The table lists formation energies for 11 crystals of space group Amm2, calculated with PBEsol in GPAW 26.7.0. Mean atomic mass comes from the formula, not from the calculations.

| crystal | formation energy (eV/atom) | mean atomic mass (u) |
|---|---|---|
| Cu4AgAu3Sn4 | -0.0972 | 118.98 |
| BaSrFe4P3Br3 | -0.6402 | 65.08 |
| AgAu2Sn | -0.0861 | 155.13 |
| Ba2TiPbO6 | -2.4613 | 62.57 |
| Nb3V2N5 | -1.2952 | 45.06 |
| BaTiSe3 | -1.4502 | 84.42 |
| Ni2Pd3PtSi3 | -0.7039 | 79.55 |
| KScHf2Se6 | -1.1602 | 91.49 |
| Zr2HfAl3Ni3 | -0.6659 | 68.66 |
| SrLaSn8 | -0.4436 | 117.62 |
| Mn5Pt2Re | -0.1960 | 106.38 |

As a rule, the entries with higher mean atomic masses also show higher formation energies. Compare BaTiSe3 with BaSrFe4P3Br3: mean atomic mass 84.42 u and 65.08 u, formation energy -1.4502 eV/atom and -0.6402 eV/atom. Here the higher mean atomic mass comes with the lower formation energy. AgAu2Sn has the highest formation energy in the table, -0.0861 eV/atom, and Ba2TiPbO6 the lowest, -2.4613 eV/atom.